### Crystals of space group Cm that contain nitrogen compared by lattice parameter c and band gap

For this exercise we calculated the lattice parameter c and band gap of 8 crystals of space group Cm that contain nitrogen with PBEsol, using ABINIT 10.8.3, and collected the results in the table. Unlike the other values, the mean atomic mass needs no calculation beyond the formula.

| crystal | mean atomic mass (u) | c (Å) | band gap (eV) |
|---|---|---|---|
| YScAlGaN4 | 35.8 | 5.448 | 1.21 |
| Al2GaPN2 | 30.4 | 4.729 | 0.00 |
| ScAl3Ga2N6 | 29.1 | 5.069 | 3.13 |
| YAl3Ga2N6 | 32.8 | 5.102 | 2.59 |
| Y2ScGaN4 | 43.6 | 5.787 | 0.69 |
| Al3Ga2InN6 | 34.9 | 5.171 | 2.42 |
| GaBAsN | 42.4 | 5.429 | 0.98 |
| Al2GaP2N | 33.3 | 5.048 | 0.38 |

No crystal in the table exceeds Y2ScGaN4 in lattice parameter c (5.787 Å), and none falls below Al2GaPN2 (4.729 Å). Crystals with a larger lattice parameter c mostly have a higher mean atomic mass as well, although this is a tendency rather than a strict rule.

The tendency does not hold for YScAlGaN4 and GaBAsN. The lattice parameter c of YScAlGaN4 is larger, 5.448 Å against 5.429 Å, but its mean atomic mass, 35.8 u, is lower than that of GaBAsN, 42.4 u. The 3 crystals that contain yttrium have a mean lattice parameter c of 5.446 Å, the others one of 5.089 Å.